Listed below are the elastic constant C12, elastic constant C44 and Young's modulus of 6 crystals with the rock-salt structure. All values were calculated with PBEsol+D3(BJ) in SIESTA 5.4.2.

```
crystal	C12 (GPa)	C44 (GPa)	Young's modulus (GPa)
MgO	81.61	154.88	333.6
SrO	46.58	57.51	164.2
MgS	33.99	54.51	147.8
MgSe	29.94	44.25	123.5
NaCl	9.97	12.30	44.9
NaBr	8.88	9.65	37.7
```

In the table, the highest Young's modulus belongs to MgO (333.6 GPa) and the lowest Young's modulus to NaBr (37.7 GPa). The ranking by elastic constant C12 is identical to the ranking by Young's modulus for every crystal in the table.